**Computed volume per atom and density of selected crystals of the Cu3Au type**

For 8 crystals of the Cu3Au type, the volume per atom and density were calculated with the unnamed code at the PBE level and are given in the table. The mean atomic mass depends only on the formula and is therefore not a calculated result.

| crystal | volume per atom (Å³) | density (g/cm³) | mean atomic mass (u) |
|---|---|---|---|
| Ba3Hf | 43.6 | 5.63 | 147.6 |
| VBe3 | 9.5 | 3.40 | 19.5 |
| Sb3As | 25.5 | 7.18 | 110.1 |
| Ba3Sc | 49.2 | 3.86 | 114.2 |
| Nb3Re | 17.7 | 10.91 | 116.2 |
| ZnBr3 | 25.8 | 4.92 | 76.3 |
| SrAl3 | 22.4 | 3.13 | 42.1 |
| ZnO3 | 9.8 | 4.82 | 28.3 |

Crystals with a higher mean atomic mass mostly also have a higher density. Ba3Sc has a higher mean atomic mass than ZnBr3 (114.2 u against 76.3 u), but its density is lower (3.86 g/cm³ against 4.92 g/cm³). Each atom in Ba3Sc takes up 49.2 Å³, compared with 25.8 Å³ in ZnBr3. This is why Ba3Sc has the lower density despite its heavier atoms. The density ranges from 3.13 g/cm³ for SrAl3 to 10.91 g/cm³ for Nb3Re. Ba3Sc and Nb3Re differ little in mean atomic mass (114.2 u against 116.2 u) but clearly in density (3.86 g/cm³ against 10.91 g/cm³).